**Results for point defects in crystals that contain oxygen: maximum atomic spin moment and maximum gap near the Fermi level**

For 9 point defects in crystals that contain oxygen, the maximum atomic spin moment and maximum gap near the Fermi level were calculated with MS2. The calculations were performed with VASP 6.6.1, and the results are collected in the table. Prior to these calculations, all structures had been relaxed with r2SCAN.

| crystal | crystal structure | defect | max. spin moment of an atom (μB) | max. gap near the Fermi level (eV) |
|---|---|---|---|---|
| CrGaO3 | R3c | Ga-on-Cr antisite, cell of 40 atoms | 2.846 | 2.6 |
| ZrSiGeSnO8 | Pm | 12.5% N | 0.604 | 1.5 |
| ScAl2InO6 | R3 | Al vacancy (site 2 of 2), cell of 39 atoms | 0.509 | 2.8 |
| CaSeO4 | I4_1/a | Ca vacancy, cell of 23 atoms | 0.332 | 3.6 |
| Zr3HfO8 | Pmm2 | 12.5% N | 0.543 | 1.6 |
| MgCr4CoO8 | F-43m | 12.5% N | 2.847 | 0.6 |
| Mg2GeO4 | spinel | Mg vacancy, cell of 27 atoms | 0.346 | 2.8 |
| Ba2H3NO6 | P-62m | La-doped, cell of 24 atoms | 0.267 | 3.2 |
| Ba2HfTiO6 | Fm-3m | V-doped, cell of 40 atoms | 0.967 | 1.6 |

Where the maximum atomic spin moment is larger, the maximum gap near the Fermi level is mostly smaller. Counter to this tendency, the maximum gap near the Fermi level of the Ga-on-Cr antisite in CrGaO3 (2.6 eV) is larger than that of ZrSiGeSnO8 with 12.5% N (1.5 eV), even though the maximum atomic spin moment of the Ga-on-Cr antisite in CrGaO3 is larger (2.846 μB vs 0.604 μB). The maximum atomic spin moment of the Ga-on-Cr antisite in CrGaO3 is 2.846 μB, close to the 2.847 μB of MgCr4CoO8 with 12.5% N, whereas the maximum gap near the Fermi level is 2.6 eV for the Ga-on-Cr antisite in CrGaO3 and 0.6 eV for MgCr4CoO8 with 12.5% N.